Take 14 crystals that contain bismuth. Their minimum optical phonon frequency, elastic constant C12 and elastic constant C13, as listed below, were obtained from PET-OMat-S+D3(BJ) calculations in UPET 0.3.1.

```
crystal              min. optical phonon at Γ (cm⁻¹)  C12 (GPa)  C13 (GPa)
PbBi6S10 (R-3m)                                   14       26.7      23.61
BiSbS2 (P3m1)                                     18       30.1      27.23
BiSbSe2 (P3m1)                                    18       23.9      26.75
SnBi2Sb2Te7 (P-3m1)                               18       21.0      28.06
Bi2TeSe (P3m1)                                    19       26.1      32.82
Bi3Te2Se (P-3m1)                                  20       30.4      33.01
InBi3Te3Se3 (R3m)                                 21       32.6      26.19
Al5BiSb4 (R3m)                                    31       33.9      27.76
MnBiSbTe4 (R3m)                                   33       24.4      27.78
NaBeBi (P6_3/mmc)                                 40       41.8      -9.85
Bi2TeSeS (R3m)                                    40       23.1      23.54
Ca2BiI (P3m1)                                     45       15.9      16.97
BiPTe2Se (R3m)                                    48       26.3      31.61
CaMg2BiP (P3m1)                                  102       35.6      27.84
```

CaMg2BiP has the highest minimum optical phonon frequency here, 102 cm⁻¹. PbBi6S10 has the lowest, 14 cm⁻¹. Put the elastic constant C12 next to the minimum optical phonon frequency. No clear pattern shows up in this set.